**Calculated maximum zone-centre phonon frequency without LO shift and elastic constant C13 for crystals of space group R3m**

We look at 18 crystals of space group R3m in this table. The maximum zone-centre phonon frequency without LO shift and elastic constant C13 were calculated with PET-OMat-S, using UPET 0.3.1.

```
crystal      max. phonon at Γ, no LO shift (cm⁻¹)  C13 (GPa)
MnCo3Ni                                    269.45         40
CdHgS2                                     275.25         34
CrCuAsBr                                   276.65         41
Zr2Co2SbP                                  290.11         94
CoNi2Cu                                    292.70        104
In4As3P                                    292.81         27
CdCuS2                                     297.36         49
SrTiNi2As2                                 303.70         52
CuHgTeS                                    309.09         40
Mg2Cd3SeS4                                 351.41         35
Mg5Hg3Se4S4                                355.12         32
Al2In5Sb2P5                                421.32         30
HfTa2Nb2N5                                 536.40        257
CrInFeO4                                   590.44         95
YSc2In2N5                                  596.68         84
Ga5AsN4                                    644.98         77
B7Sb2As2P3                                 770.17         43
CdSiTeC                                    863.24         13
```

The highest elastic constant C13 belongs to HfTa2Nb2N5 (257 GPa). The lowest elastic constant C13 belongs to CdSiTeC (13 GPa). Knowing the elastic constant C13 of a crystal in this table does not tell you much about its maximum zone-centre phonon frequency without LO shift. The mean elastic constant C13 is 139 GPa for the 3 crystals that contain nitrogen. It is 49 GPa for all the others. A similar elastic constant C13 does not mean a similar maximum zone-centre phonon frequency without LO shift. Zr2Co2SbP and CrInFeO4 show this: 94 GPa and 95 GPa for the elastic constant C13, but 290.11 cm⁻¹ and 590.44 cm⁻¹ for the maximum zone-centre phonon frequency without LO shift.